# Formation energy and volume per atom of crystals that contain lead

Here we compare 15 crystals that contain lead. For each, the table gives the formation energy and volume per atom. These were calculated with PBE, using SIESTA.

```json
[
  {"crystal": "InTlPb2I6", "structure": "Amm2", "formation energy (eV/atom)": -0.87, "volume per atom (Å³)": 43.3},
  {"crystal": "SnPb6Te6Se", "structure": "R3m", "formation energy (eV/atom)": -0.44, "volume per atom (Å³)": 34.7},
  {"crystal": "PbSb", "structure": "I-4m2", "formation energy (eV/atom)": 0.05, "volume per atom (Å³)": 32.3},
  {"crystal": "Mg2Pb", "structure": "antifluorite", "formation energy (eV/atom)": -0.03, "volume per atom (Å³)": 27.9},
  {"crystal": "GaPb", "structure": "I-4m2", "formation energy (eV/atom)": 0.17, "volume per atom (Å³)": 27.3},
  {"crystal": "Si3Ge8Pb3", "structure": "Cm", "formation energy (eV/atom)": 0.18, "volume per atom (Å³)": 27.1},
  {"crystal": "GaPb", "structure": "CsCl type", "formation energy (eV/atom)": 0.07, "volume per atom (Å³)": 26.7},
  {"crystal": "Sn3PbS4", "structure": "Pm-3m", "formation energy (eV/atom)": -0.52, "volume per atom (Å³)": 26.0},
  {"crystal": "CdRh2Pb3", "structure": "Fmm2", "formation energy (eV/atom)": -0.07, "volume per atom (Å³)": 22.2},
  {"crystal": "Lu3PbS4", "structure": "Pm-3m", "formation energy (eV/atom)": -1.40, "volume per atom (Å³)": 21.6},
  {"crystal": "Mg3PbS4", "structure": "Pm-3m", "formation energy (eV/atom)": -1.14, "volume per atom (Å³)": 21.2},
  {"crystal": "MgCuPb2O4", "structure": "P4/mmm", "formation energy (eV/atom)": -0.96, "volume per atom (Å³)": 16.9},
  {"crystal": "PbSO3", "structure": "P2_1/m", "formation energy (eV/atom)": -1.21, "volume per atom (Å³)": 15.5},
  {"crystal": "HfSn2Pb3O9", "structure": "P4/mmm", "formation energy (eV/atom)": -1.79, "volume per atom (Å³)": 14.4},
  {"crystal": "La2Cu2PbO6", "structure": "I4/mmm", "formation energy (eV/atom)": -1.95, "volume per atom (Å³)": 14.0}
]
```

The formation energy is highest for Si3Ge8Pb3 (0.18 eV/atom). It is lowest for La2Cu2PbO6 (-1.95 eV/atom). The formation energy and the volume per atom tend to go together. A higher formation energy mostly comes with a larger volume per atom. GaPb (CsCl type) and InTlPb2I6 do not fit the tendency. GaPb (CsCl type) has a higher formation energy (0.07 eV/atom, against -0.87 eV/atom for InTlPb2I6). Its volume per atom is smaller all the same (26.7 Å³, against 43.3 Å³). The 4 crystals that contain oxygen have a mean formation energy of -1.48 eV/atom. The others have a mean of -0.36 eV/atom.

A caution applies here. The calculations say nothing about whether each crystal can be made. Some are known only on paper.